**Crystals of three elements: density of states near the Fermi level, degree of spin polarisation near the Fermi level and maximum atomic spin moment**

The table lists the density of states near the Fermi level, degree of spin polarisation near the Fermi level and maximum atomic spin moment of 6 crystals of three elements, calculated with MS2 in GPAW.

| crystal | DOS within 0.2 eV of the Fermi level (states/eV per atom) | degree of spin polarisation (%) | max. spin moment of an atom (μB) |
|---|---|---|---|
| MnAu2Sn (Heusler) | 0.262 | 31.2 | 3.98 |
| Mn2TeSe (P4/mmm) | 0.297 | 16.0 | 4.33 |
| CrCo2Ge (Heusler) | 0.381 | 100.0 | 2.02 |
| CsCuCl3 (P6_3/mmc) | 0.675 | 100.0 | 0.62 |
| Fe2Co5Ni (P4/mmm) | 0.767 | 57.1 | 2.65 |
| TiTaSi (half-Heusler) | 0.912 | 36.6 | 1.04 |

No crystal in the table exceeds the density of states near the Fermi level of TiTaSi (0.912 states/eV per atom), and none falls below that of MnAu2Sn (0.262 states/eV per atom). Density of states near the Fermi level and maximum atomic spin moment are negatively correlated in this set: crystals whose density of states near the Fermi level is higher mostly have a smaller maximum atomic spin moment. Compared with MnAu2Sn, Mn2TeSe combines a higher density of states near the Fermi level (0.297 states/eV per atom versus 0.262 states/eV per atom) with a larger maximum atomic spin moment (4.33 μB versus 3.98 μB), contrary to the tendency stated above.